Calculated band gaps for crystals of space group C2

Table of band gaps for 13 crystals of space group C2. The calculations were done in VASP 6.6.1 with G0W0@PBE. The structures used here were relaxed with PBEsol first. Mean atomic mass is worked out from the formula, not computed in the runs.

<table>
<tr><th>crystal</th><th>mean atomic mass (u)</th><th>band gap (eV)</th></tr>
<tr><td>Al2B3N5</td><td>15.64</td><td>4.749</td></tr>
<tr><td>Li4ZrTiO6</td><td>21.90</td><td>4.886</td></tr>
<tr><td>Si3GeO8</td><td>23.74</td><td>8.083</td></tr>
<tr><td>B3SbO6</td><td>25.02</td><td>5.904</td></tr>
<tr><td>ZrSi2O6</td><td>27.04</td><td>7.540</td></tr>
<tr><td>Si3SnO8</td><td>27.58</td><td>6.597</td></tr>
<tr><td>Li4YTaO6</td><td>32.80</td><td>5.922</td></tr>
<tr><td>Sn2CO6</td><td>38.38</td><td>3.055</td></tr>
<tr><td>Ga2Cu2SeS3</td><td>55.21</td><td>1.069</td></tr>
<tr><td>Pb2CO6</td><td>58.04</td><td>0.618</td></tr>
<tr><td>Al2Ga2SbAs3</td><td>67.49</td><td>1.431</td></tr>
<tr><td>HfTiSe2S2</td><td>74.74</td><td>2.596</td></tr>
<tr><td>HfSnSe2S2</td><td>86.54</td><td>2.087</td></tr>
</table>

In most cases the crystal with the larger band gap has the lower mean atomic mass. ZrSi2O6 and Al2B3N5 don't fit this. The band gap of ZrSi2O6 is larger (7.540 eV vs. 4.749 eV), but its mean atomic mass of 27.04 u is higher than the 15.64 u of Al2B3N5.

Si3SnO8 also goes against the trend when compared with Li4ZrTiO6. It has the larger band gap, 6.597 eV to 4.886 eV, and still its mean atomic mass of 27.58 u is higher than the 21.90 u found for Li4ZrTiO6. Mean band gap: 7.407 eV for the 3 crystals that contain silicon, 3.232 eV for all others.